Listed below are 13 films that contain caesium together with their electron affinity and band gap. Each value is the result of an HSE06 calculation performed in VASP. The atomic positions and cell parameters were fixed at the result of a preceding relaxation with PBE.

```
crystal	crystal structure	film	electron affinity (eV)	band gap (eV)
CsCl(001)	rock salt	10.6 Å	0.98	5.748
CsRbI2(11-20)	–	11 Å, Rb at the surface	1.57	4.363
Cs2CdCl4(100)	I4/mmm	8.1 Å	2.38	4.363
CsI(110)	CsCl type	6.6 Å	1.39	4.319
CsRbICl(11-20)	R3m	7.7 Å	1.49	4.267
CsGaS2(001)	C2/c	5.5 Å	1.87	3.797
Cs2GaAgCl6(11-20)	P-3m1	14.8 Å	2.92	3.679
Cs2TeCl6(111)	Fm-3m	12.5 Å	3.08	3.665
CsI3(001)	Pnma	10.5 Å	3.92	2.836
CsH(110)	CsCl type	10.9 Å	0.80	2.664
Cs2PdC2(11-20)	P-3m1	8.6 Å	1.49	1.498
Cs2O(11-20)	R-3m	8.5 Å	1.22	1.374
Cs5Sr2BiSb2(100)	I4mm	12.0 Å	1.82	0.470
```

Of the crystals in the table, CsCl(001) has the largest band gap at 5.748 eV, and Cs5Sr2BiSb2(100) the smallest at 0.470 eV. For the crystals listed, the band gap gives no reliable indication of the electron affinity. Among the crystals in the table, 5 contain chlorine. Their mean band gap is 4.344 eV, while that of the rest is 2.665 eV.